Young's modulus and elastic constant C12 of crystals that contain calcium

Calculations with rev-vdW-DF2 in CP2K were carried out for 8 crystals that contain calcium. The table lists the resulting Young's modulus and elastic constant C12.

<table>
<tr><th>crystal</th><th>Young's modulus (GPa)</th><th>C12 (GPa)</th></tr>
<tr><td>CaYAsS (P4/mmm)</td><td>121.0</td><td>58.5</td></tr>
<tr><td>CaO (rock salt)</td><td>191.4</td><td>56.0</td></tr>
<tr><td>CaAl2 (cubic Laves)</td><td>97.0</td><td>25.6</td></tr>
<tr><td>CaYSbS (P4/mmm)</td><td>96.8</td><td>54.1</td></tr>
<tr><td>CaGeO3 (cubic perovskite)</td><td>285.8</td><td>96.6</td></tr>
<tr><td>CaTe (rock salt)</td><td>63.0</td><td>13.1</td></tr>
<tr><td>CaHfAs2 (R-3m)</td><td>124.2</td><td>35.7</td></tr>
<tr><td>Ca3Te2Se (P-6m2)</td><td>64.9</td><td>26.2</td></tr>
</table>

The highest elastic constant C12 in the table belonged to CaGeO3, at 96.6 GPa, and the lowest to CaTe, at 13.1 GPa. Crystals with a higher Young's modulus generally had a higher elastic constant C12 as well. CaO and CaYAsS went against this trend. CaO had the higher Young's modulus of the two (191.4 GPa against 121.0 GPa), yet its elastic constant C12 was lower: 56.0 GPa against 58.5 GPa.